**Calculated band gaps, crystals of space group P6_3mc that contain tellurium**

The following table holds band gaps of 7 crystals of space group P6_3mc that contain tellurium, as computed with PBE+D3(BJ) in CP2K. The structures come from an earlier relaxation with PBE, a different method from the one used here. Mean atomic mass needs no calculation. The formula fixes it.

| crystal | band gap (eV) | mean atomic mass (u) |
|---|---|---|
| K6MgTe4 | 1.9 | 69.9 |
| K6ZnTe4 | 1.6 | 73.7 |
| K6CdTe4 | 1.6 | 77.9 |
| Mg3ZnTe4 | 1.8 | 81.1 |
| K6HgTe4 | 1.3 | 86.0 |
| MgZn3Te4 | 1.2 | 91.4 |
| ZnTe | 1.1 | 96.5 |

- K6MgTe4 has the largest band gap in the table, at 1.9 eV, and ZnTe the smallest, at 1.1 eV.
- The mean atomic mass and the band gap tend to move in opposite directions: a higher mean atomic mass usually comes with a smaller band gap.
- Mg3ZnTe4 and K6ZnTe4 do not fit the tendency. With the higher mean atomic mass (81.1 u against 73.7 u), Mg3ZnTe4 still has the larger band gap (1.8 eV against 1.6 eV).